## Calculated band gaps for crystals of space group I-4m2

The table below lists the band gaps of 8 crystals of space group I-4m2, which I calculated with revPBE in Quantum ESPRESSO 7.5. I did not relax the structures with the method used for these numbers. They were relaxed with PBE first. Mean atomic mass is taken from the formula and is not an output of the runs.

| crystal | mean atomic mass (u) | band gap (eV) |
|---|---|---|
| Zr2TiSiO8 | 32.2 | 3.556 |
| ZrTiO4 | 33.8 | 2.234 |
| HfTiO4 | 48.4 | 2.266 |
| Zr2HfSiO8 | 43.1 | 4.180 |
| CsKINO8 | 36.7 | 0.000 |
| CsKBrNO8 | 32.8 | 0.000 |
| SiGe2 | 57.8 | 0.549 |
| BaReBi2 | 185.4 | 0.000 |

There is no clear tendency linking band gap and mean atomic mass among these entries. I split the table: the 3 crystals that contain zirconium average 3.323 eV in band gap, the remaining ones 0.563 eV.